The change in volume per atom and distance to the site's neighbours of point defects in crystals that contain tantalum

Calculated with PBEsol in VASP, the change in volume per atom and distance to the site's neighbours of 17 point defects in crystals that contain tantalum are set out below.

```
crystal   crystal structure                      defect  change in volume (%)  mean distance to neighbours (Å)
TaCo6W                P-6m2                    16.7% Pt                  6.60                           2.5869
TaAgS3                 Pnma                      25% Ca                  4.95                           2.7344
Ta3SbO10               Pmm2                       10% F                  4.80                           1.9605
TaSiC2                 P3m1                     6.25% P                  2.73                           2.2790
TaNbO5                   Pm  Hf-doped, cell of 28 atoms                  1.19                           2.0560
Ta3Nb2C5               R-3m                      25% Hf                  0.97                           2.2717
TaCu3S4               P-43m                    12.5% Cl                  0.68                           2.7620
CaTaAlO5               C2/c  Ge-doped, cell of 32 atoms                  0.61                           1.7666
Ta                      bcc  Hf-doped, cell of 32 atoms                  0.51                           2.8908
TaNb4N5                Amm2                       10% C                  0.45                           2.2185
Ta3W4Mo                Pmm2                    16.7% Nb                 -0.05                           2.8570
Zr3TaC4               Pm-3m  Hf-doped, cell of 32 atoms                 -0.26                           2.2877
Ta2Cu3               I4/mmm  Ni-doped, cell of 25 atoms                 -0.33                           2.6351
Ta3B4                  Immm  Ti-doped, cell of 35 atoms                 -0.47                           2.4287
ZrTa7C8                P2/m                     12.5% N                 -0.51                           2.2672
TaNbCN                   Pm                       25% O                 -0.62                           2.2576
TaNb3C4                C2/m                     12.5% H                 -0.84                           2.2671
```

The largest change in volume per atom in the table belongs to TaCo6W with 16.7% Pt, at 6.60 %, and the smallest to TaNb3C4 with 12.5% H, at -0.84 %. In this table the distance to the site's neighbours and the change in volume per atom show no clear relation. Compare TaSiC2 with 6.25% P and TaNbCN with 25% O: the distance to the site's neighbours differs little (2.2790 Å against 2.2576 Å), while the change in volume per atom differs markedly (2.73 % against -0.62 %).